## Results for crystals of space group F-43m: shear modulus and elastic constant C11

Here we summarize PET-OMat-S calculations in UPET of the shear modulus and elastic constant C11 for 11 crystals of space group F-43m.

```
crystal    shear modulus (GPa)  C11 (GPa)
Na2InTl                    6.5         19
ErYInCd                   23.0         66
LaSmCrGa6                 27.1        149
AlMo4Se8                  41.5        124
ReTeS                     42.4        116
YTiFe4                    50.6        154
YHfFe4                    52.1        151
TiNiWMo                   61.4        245
Zr5SnN8                   80.8        265
TiMnRhGe                 103.1        339
ScZrIr4                  105.7        333
```

On the whole, a higher shear modulus goes with a higher elastic constant C11, but not in every case. The trend does not hold for ReTeS and LaSmCrGa6. With 42.4 GPa against 27.1 GPa, ReTeS has the higher shear modulus, and still its elastic constant C11, at 116 GPa, is lower than that of LaSmCrGa6, at 149 GPa. The shear modulus spans from 6.5 GPa for Na2InTl to 105.7 GPa for ScZrIr4.